**Maximum atomic spin moment and maximum gap near the Fermi level of point defects in crystals that contain oxygen**

This table collects maximum atomic spin moment and maximum gap near the Fermi level for 9 point defects in crystals that contain oxygen, each calculated with HSE06@PBE in GPAW. Geometries come from a prior relaxation with PBEsol.

```
crystal   crystal structure                                      defect  max. spin moment of an atom (μB)  max. gap near the Fermi level (eV)
K2HgO2               I4/mmm                  Sb-doped, cell of 25 atoms                              0.17                                1.79
Si2SnO6                  C2                  Sb-doped, cell of 36 atoms                              0.20                                2.32
La5LuO9                  Cm                                     5.56% N                              0.25                                2.77
Zn2Sn3O8             P6_3mc  Zn vacancy (4-fold site), cell of 25 atoms                              0.26                                1.95
Al2O3                   R-3                   P-doped, cell of 40 atoms                              0.27                                2.77
Si2N2O               Cmc2_1                                       25% P                              0.30                                3.12
GeC3O8                   C2                                     12.5% N                              0.30                                2.68
BeO                wurtzite            F interstitial, cell of 37 atoms                              0.37                                5.19
HfO2                 P2_1/c                  Nb-doped, cell of 24 atoms                              0.66                                3.75
```

The maximum atomic spin moment is largest for Nb-doped HfO2 and smallest for Sb-doped K2HgO2, at 0.66 μB and 0.17 μB respectively. Crystals with a larger maximum gap near the Fermi level mostly have a larger maximum atomic spin moment as well. Compare La5LuO9 with 5.56% N with GeC3O8 with 12.5% N. La5LuO9 with 5.56% N has the larger maximum gap near the Fermi level, 2.77 eV against 2.68 eV, and still its maximum atomic spin moment of 0.25 μB is smaller than the 0.30 μB of GeC3O8 with 12.5% N.